This table collects calculated density, volume per atom and band gap for 12 crystals that contain cadmium. The calculations used PBE+D3(BJ) and were carried out in SIESTA 5.4.2.

| crystal | density (g/cm³) | volume per atom (Å³) | band gap (eV) |
|---|---|---|---|
| ZnCdP2S6 (C2) | 3.472 | 20.667 | 2.0 |
| Cs2CdCl2F2 (I4/mmm) | 3.973 | 29.087 | 3.6 |
| CdCl2 (R-3m) | 4.109 | 24.693 | 3.5 |
| ZnCd3S4 (Cm) | 4.623 | 23.835 | 1.5 |
| MgCdTe2 (P-4m2) | 4.733 | 34.375 | 1.6 |
| Mg3CdO4 (Pm-3m) | 4.794 | 10.796 | 1.1 |
| ZnCdHgS3 (P3m1) | 5.513 | 23.826 | 0.7 |
| CdAs2 (I4_122) | 5.878 | 24.694 | 0.4 |
| ZnCdO2 (Pmc2_1) | 6.136 | 14.194 | 0.2 |
| ZnCdGeO4 (Pmma) | 6.161 | 12.106 | 0.6 |
| CdO (zinc blende) | 6.370 | 16.737 | 0.0 |
| ZnCdSnO4 (Pmma) | 6.439 | 13.282 | 0.3 |

There is an inverse tendency: where the band gap is larger, the density is usually lower. The tendency does not hold for Cs2CdCl2F2 and ZnCdP2S6. Although Cs2CdCl2F2 has a larger band gap (3.6 eV against 2.0 eV), its density is higher (3.973 g/cm³ against 3.472 g/cm³). Splitting the table, the 5 crystals that contain oxygen give a mean band gap of 0.4 eV and the others a mean of 1.9 eV. The band gap ranges from 0.0 eV for CdO to 3.6 eV for Cs2CdCl2F2.